Listed: lattice parameter c, mean nearest-neighbour distance and band gap of 6 crystals of space group P42_12. All values were calculated with PBEsol in VASP.

| crystal | c (Å) | mean nearest-neighbour distance (Å) | band gap (eV) |
|---|---|---|---|
| WSO6 | 9.44 | 1.700 | 0.56 |
| WMoO6 | 7.94 | 1.819 | 0.46 |
| MoSO6 | 9.52 | 1.688 | 0.33 |
| CrMoO6 | 8.81 | 1.733 | 0.00 |
| CrWO6 | 8.39 | 1.749 | 0.00 |
| ReMoO6 | 7.60 | 1.857 | 0.00 |

Mean nearest-neighbour distance: maximum for ReMoO6 (1.857 Å), minimum for MoSO6 (1.688 Å). Ranking by the lattice parameter c reverses the ranking by the mean nearest-neighbour distance exactly.